Scope: 6 crystals of space group R-3m that contain ruthenium. Quantities: product of resistivity and mean free path and Fermi velocity. Method: PBEsol, run in the unnamed code.

| crystal | resistivity × mean free path (×10⁻¹⁶ Ω m²) | mean Fermi velocity (×10⁵ m/s) |
|---|---|---|
| PdRuO2 | 8.351 | 3.36 |
| Ru | 5.505 | 5.48 |
| AgRu | 5.359 | 3.73 |
| RuMo | 4.668 | 5.70 |
| RhRu | 4.122 | 6.27 |
| IrRu | 4.013 | 7.09 |

The extremes of Fermi velocity are 7.09 ×10⁵ m/s for IrRu and 3.36 ×10⁵ m/s for PdRuO2. Sorting by Fermi velocity shows a tendency: a higher Fermi velocity is usually paired with a smaller product of resistivity and mean free path. The tendency does not hold for Ru and AgRu. Although Ru has the higher Fermi velocity, 5.48 ×10⁵ m/s against 3.73 ×10⁵ m/s, its product of resistivity and mean free path of 5.505 ×10⁻¹⁶ Ω m² is larger than the 5.359 ×10⁻¹⁶ Ω m² of AgRu.